For 9 films with (100) faces that contain sulfur, we calculated mean nearest-neighbour distance, band gap, surface energy and electron affinity with PBEsol in the unnamed code. The results are in the table.

```
crystal          crystal structure    film  mean nearest-neighbour distance (Å)  band gap (eV)  surface energy (J/m²)  electron affinity (eV)
In2CuAgS4(100)                 I-4  11.2 Å                               2.3198            1.0                  0.810                   4.141
Ag2S3(100)                    Fdd2  15.0 Å                               2.2174            0.8                  0.488                   4.447
CuAsS(100)                    Pnma   5.6 Å                               2.2192            0.3                  0.487                   4.225
Zn5TeSe2S2(100)               Imm2   6.0 Å                               2.3603            1.4                  0.441                   3.755
Pb7Se2S5(100)                 C2/m   8.2 Å                               2.7337            1.0                  0.438                   3.716
Cd3SeS2(100)                  Imm2   6.3 Å                               2.4902            1.7                  0.426                   4.134
Cu2GeTeS2(100)                Imm2   7.8 Å                               2.2756            0.2                  0.386                   4.801
KAuS(100)                     Cmcm  15.7 Å                               2.5895            1.9                  0.207                   2.478
InTlS2(100)                 I4/mcm  15.5 Å                               2.6753            0.9                  0.198                   4.819
```

- Of all crystals here, KAuS(100) has the largest band gap (1.9 eV) and Cu2GeTeS2(100) the smallest band gap (0.2 eV).
- In most cases, the crystal with the larger electron affinity has the smaller band gap.
- Cd3SeS2(100) is an exception. Its electron affinity is larger than that of Pb7Se2S5(100) (4.134 eV against 3.716 eV), but its band gap is larger (1.7 eV against 1.0 eV).